# Table of mean nearest-neighbour distance, transverse speed of sound, longitudinal speed of sound and shear modulus for crystals that contain manganese

The table lists mean nearest-neighbour distance, transverse speed of sound, longitudinal speed of sound and shear modulus for 10 crystals that contain manganese. All values were calculated at the PET-OMat-S level with UPET.

```
crystal,structure,mean nearest-neighbour distance (Å),transverse speed of sound (km/s),longitudinal speed of sound (km/s),shear modulus (GPa)
MnFePd9Pt,P3m1,2.7303,2.18,4.4,55
MnCrCd2Pt2,Cm,2.7240,1.29,3.7,16
NaMnAs,P4/nmm,2.6331,2.45,4.1,27
MnInNiCu,P4/nmm,2.6280,1.93,4.3,32
MnZnAlCu,P4mm,2.5953,2.92,5.4,57
MnFe2Ni6Pd3,Pmm2,2.5770,2.90,5.4,78
TiVMnRu,P4mm,2.5531,3.52,6.5,98
TiMn2Co4Sb,P4/mmm,2.5505,3.18,5.7,83
MnFeCo2Ni2Pt2,P4/mmm,2.5164,2.67,4.9,87
MnMoH,P3m1,1.9259,2.74,5.7,66
```

Crystals with a higher longitudinal speed of sound tend to have a higher shear modulus. The tendency does not hold for MnMoH compared with MnFeCo2Ni2Pt2. Although MnMoH has the higher longitudinal speed of sound (5.7 km/s, against 4.9 km/s for MnFeCo2Ni2Pt2), its shear modulus of 66 GPa is lower than the 87 GPa of MnFeCo2Ni2Pt2. The largest value of shear modulus belongs to TiVMnRu (98 GPa), the smallest to MnCrCd2Pt2 (16 GPa).